The table lists 19 crystals of two elements together with their mean nearest-neighbour distance, maximum zone-centre phonon frequency without LO shift and minimum optical phonon frequency, calculated with SevenNet-l3i5 in SevenNet.

```
crystal   structure  mean nearest-neighbour distance (Å)  max. phonon at Γ, no LO shift (cm⁻¹)  min. optical phonon at Γ (cm⁻¹)
SrB6          Pm-3m                               1.9025                               1156.20                           172.71
ThB12         Fm-3m                               1.8318                                902.69                           157.42
V2C       CdI2 type                               2.0243                                613.54                           216.59
LiSi          Fd-3m                               2.7013                                364.43                          -141.77
Al2Co     CdI2 type                               2.4543                                352.81                           -66.45
Ni5Pt          C2/m                               2.4897                                276.35                            75.27
Zn13Cr         C2/m                               2.5780                                267.37                            49.98
Co7Cu        P4/mmm                               2.4747                                245.92                           115.39
NiIr           Cmmm                               2.5212                                243.70                           -89.34
TiPd7         Fm-3m                               2.7904                                237.40                           -91.34
TiMo3          Cmmm                               2.7150                                230.12                            84.26
CoMo2      fluorite                               2.4886                                229.87                            86.03
Ge7Sn         P-43m                               2.5159                                226.57                            66.95
TiMo           Cmmm                               2.7330                                225.19                           108.03
LiIn          Fd-3m                               2.9886                                217.01                           101.38
ZnSe         P6_3mc                               2.4855                                214.24                            37.93
RuW7          Im-3m                               2.7535                                213.30                           102.38
Sc3Tl    Cu3Au type                               3.1995                                200.03                            90.42
IrRu        WC type                               2.6971                                196.48                           132.20
```

The largest mean nearest-neighbour distance in the table belongs to Sc3Tl, with 3.1995 Å, and the smallest to ThB12, with 1.8318 Å. Crystals with a higher maximum zone-centre phonon frequency without LO shift tend to have a smaller mean nearest-neighbour distance. The tendency does not hold for LiSi and ZnSe. With a maximum zone-centre phonon frequency without LO shift of 364.43 cm⁻¹, LiSi exceeds ZnSe (214.24 cm⁻¹), but the mean nearest-neighbour distance of LiSi, 2.7013 Å, is larger than that of ZnSe, 2.4855 Å.

A negative entry in the table is to be read as an imaginary frequency. It follows that the corresponding structure does not represent a stable form.